This table gives calculated values of the minimum direct gap and electron affinity for 7 films that contain tin. The calculations used LDA and were carried out in CP2K 2026.2.

```
crystal,crystal structure,film,minimum direct gap (eV),electron affinity (eV)
Si5SnC6(10-10),P31m,9.5 Å,2.1,4.16
Si2Ge2SnC(100),Imm2,3.8 Å,1.2,4.20
SnPbTeSe(11-20),R3m,4.4 Å,1.1,3.93
SnO2(001),Pbcn,5.2 Å,1.0,6.76
TiSnS4(110),–,"8 Å, S at the surface",0.6,5.64
CaSnO3(10-11),R-3,4.5 Å,2.7,2.39
Ge3Sn(11-20),R3m,"8.3 Å, H-capped",1.2,3.27
```

The table shows a tendency for the minimum direct gap to decrease as the electron affinity increases, such that crystals with a larger electron affinity mostly have a smaller minimum direct gap. One deviation concerns Si5SnC6(10-10) and Ge3Sn(11-20). The electron affinity is larger for Si5SnC6(10-10), at 4.16 eV against 3.27 eV, but the minimum direct gap of Si5SnC6(10-10), 2.1 eV, is larger than that of Ge3Sn(11-20), 1.2 eV. Si5SnC6(10-10) and Si2Ge2SnC(100) have nearly the same electron affinity, 4.16 eV and 4.20 eV, yet their minimum direct gaps differ clearly, at 2.1 eV and 1.2 eV. The minimum direct gap ranges from 0.6 eV for TiSnS4(110) to 2.7 eV for CaSnO3(10-11).